For 11 crystals that contain lead, the degrees of spin polarisation near the Fermi level were calculated with PBEsol using FLEUR, and the results are collected in the following table. All structures had first been relaxed using PBE, and these calculations start from the relaxed geometries. While the other quantities were calculated, the mean atomic mass is obtained simply from the formula.

| crystal | structure | degree of spin polarisation (%) | mean atomic mass (u) |
|---|---|---|---|
| SrTiBePb2 | P4/nmm | 11.4 | 111.8 |
| Co3PbC | Pm-3m | 18.7 | 79.2 |
| MnCo2RuPb2 | P-3m1 | 22.8 | 114.7 |
| Ru4SiPb | P-6m2 | 26.0 | 106.6 |
| Fe2Co4SiPb | R-3m | 26.2 | 72.8 |
| NbRuPb2O6 | P4/mmm | 36.9 | 70.4 |
| Mn6GaPbC2 | P4/mmm | 41.5 | 63.1 |
| MnCoNiPb | F-43m | 42.6 | 94.9 |
| TiAl2PbO6 | P-3m1 | 47.1 | 40.5 |
| LiTiPbH6 | F-43m | 50.2 | 29.8 |
| FePbO2 | P4/mmm | 71.8 | 73.8 |

The degree of spin polarisation near the Fermi level ranges from 11.4 % for SrTiBePb2 to 71.8 % for FePbO2. In general, the mean atomic mass is lower where the degree of spin polarisation near the Fermi level is higher, with some exceptions. Not every pair follows this rule. With 42.6 % against 26.2 %, MnCoNiPb has a higher degree of spin polarisation near the Fermi level than Fe2Co4SiPb, but its mean atomic mass is higher: 94.9 u compared with 72.8 u. Averaged over the 3 crystals that contain oxygen, the degree of spin polarisation near the Fermi level is 51.9 %. For the remaining crystals the mean is 29.9 %.